For 12 crystals of space group P4/mmm, the table gives elastic constant C11 and Poisson's ratio. The values come from LDA calculations run in SIESTA 5.4.2.

| crystal | C11 (GPa) | Poisson's ratio |
|---|---|---|
| GaInSb2 | 90 | 0.37 |
| ZnCdSn2O4 | 221 | 0.37 |
| TaNbGe2 | 254 | 0.33 |
| TaNbSi2 | 264 | 0.32 |
| HfTaSi2 | 239 | 0.32 |
| NiRu | 479 | 0.31 |
| Al2NiCu | 230 | 0.30 |
| BaSrNb2O6 | 418 | 0.28 |
| Mg2ZnCdO4 | 302 | 0.28 |
| YSc2GaN4 | 374 | 0.22 |
| Ba2GaSbO6 | 312 | 0.22 |
| TaNbC2 | 668 | 0.21 |

As a rule, the entries with a higher elastic constant C11 are those with a lower Poisson's ratio. NiRu and Ba2GaSbO6 go against this: NiRu has the higher elastic constant C11 of the two (479 GPa against 312 GPa), yet its Poisson's ratio is higher, 0.31 against 0.22. TaNbC2 0.21, TaNbSi2 0.32, TaNbGe2 0.33: one element steps down its group, and the Poisson's ratio goes up with each step.